Mean nearest-neighbour distance and minimum optical phonon frequency computed for crystals that contain tin

The table lists mean nearest-neighbour distance and minimum optical phonon frequency for 8 crystals that contain tin, calculated with SevenNet-0+D3(BJ) in SevenNet 0.13.0. The mean atomic mass requires no calculation, only the formula.

| crystal | structure | mean atomic mass (u) | mean nearest-neighbour distance (Å) | min. optical phonon at Γ (cm⁻¹) |
|---|---|---|---|---|
| CaSn2PbO6 | P4/mmm | 58.07 | 2.20 | −203.12 |
| In4SiSnO10 | Amm2 | 47.88 | 1.98 | −281.90 |
| SnSiO4 | R-3m | 35.13 | 1.74 | −255.24 |
| ZnSn7O8 | Cm | 64.02 | 2.17 | 53.29 |
| Sr2SnPbO6 | C2/m | 59.71 | 2.17 | 56.62 |
| ZnCdSn2O4 | P4mm | 59.90 | 2.17 | −161.14 |
| TiSnPb2O6 | P4/mmm | 67.70 | 2.15 | −185.15 |
| Ga4SiSnO10 | Amm2 | 36.60 | 1.88 | 78.37 |

No clear link between mean atomic mass and minimum optical phonon frequency appears in these data.

Imaginary frequencies are listed as negative numbers. Where one appears, the structure is not stable in this form.